The table below collects the mean nearest-neighbour distance and density of states near the Fermi level for 18 crystals that contain hafnium, computed with PBE in VASP 6.6.1.

| crystal | mean nearest-neighbour distance (Å) | DOS within 0.2 eV of the Fermi level (states/eV per atom) |
|---|---|---|
| HfTi4N5 (I4/m) | 2.1128 | 0.43 |
| Hf3SiCN3 (P4mm) | 2.1595 | 0.25 |
| HfTaNb2N4 (P2/m) | 2.2094 | 0.40 |
| ZrHfNb2N4 (Pmmm) | 2.2339 | 0.46 |
| Hf2Ta2CN3 (P-6m2) | 2.2343 | 0.33 |
| Zr2HfTaN4 (P4mm) | 2.2385 | 0.34 |
| ZrHf4N5 (R-3m) | 2.2614 | 0.31 |
| ZrHf2CN2 (I4/mmm) | 2.2792 | 0.25 |
| HfTa2SiC2 (P3m1) | 2.2995 | 0.41 |
| Hf4Al2CN (P-3m1) | 2.4303 | 0.36 |
| Hf2CoPt3Si4 (C222) | 2.4455 | 0.51 |
| ZrHfNi6 (P-6m2) | 2.5279 | 0.27 |
| HfW3Si3Ge (Pm) | 2.5464 | 0.44 |
| HfNb2WSi4 (Pm) | 2.5476 | 0.56 |
| HfMoSi (half-Heusler) | 2.6646 | 0.79 |
| HfNiSi2Ge2 (F222) | 2.6846 | 0.57 |
| HfPt (CsCl type) | 2.8813 | 0.79 |
| Hf2AlGa (Cmmm) | 2.9592 | 0.72 |

Nothing in the table has a mean nearest-neighbour distance above that of Hf2AlGa, 2.9592 Å, or below that of HfTi4N5, 2.1128 Å. Most of the time, the crystal with the higher density of states near the Fermi level is also the one with the larger mean nearest-neighbour distance. Not every pair fits. With 0.46 states/eV per atom, ZrHfNb2N4 has a higher density of states near the Fermi level than ZrHfNi6 (0.27 states/eV per atom), and still its mean nearest-neighbour distance of 2.2339 Å is smaller than that of ZrHfNi6, 2.5279 Å.

These are calculations, so they do not show whether every crystal here can be made. A few exist only on paper.